### Volume per atom, lattice parameter c and maximum atomic spin moment of crystals of space group Fmm2 that contain carbon

Each of the 6 crystals of space group Fmm2 that contain carbon in the table was calculated with PBE in VASP, and the table gives the resulting volume per atom, lattice parameter c and maximum atomic spin moment. Calculations of this kind do not show whether all of these crystals can be made, and some of them exist only on paper.

```
crystal     volume per atom (Å³)   c (Å)  max. spin moment of an atom (μB)
LaGa3Fe10C                 13.38  11.514                               2.5
Fe5SiC2                     9.30   9.629                               1.5
CaGa3Co10C                 12.68  11.370                               1.8
Ba2Mn5C4                   13.00  10.586                               2.6
Ti2W2C3N                   10.54  10.268                               0.1
Mn4CoGeC2                   9.73   9.814                               1.6
```

Among these crystals, LaGa3Fe10C has the largest volume per atom, 13.38 Å³, and Fe5SiC2 has the smallest, 9.30 Å³. As a rule, though not without exceptions, the lattice parameter c is larger for crystals whose volume per atom is larger. The comparison of Ba2Mn5C4 with CaGa3Co10C runs against the tendency: the volume per atom of Ba2Mn5C4 is larger (13.00 Å³ against 12.68 Å³), whereas its lattice parameter c is smaller (10.586 Å against 11.370 Å).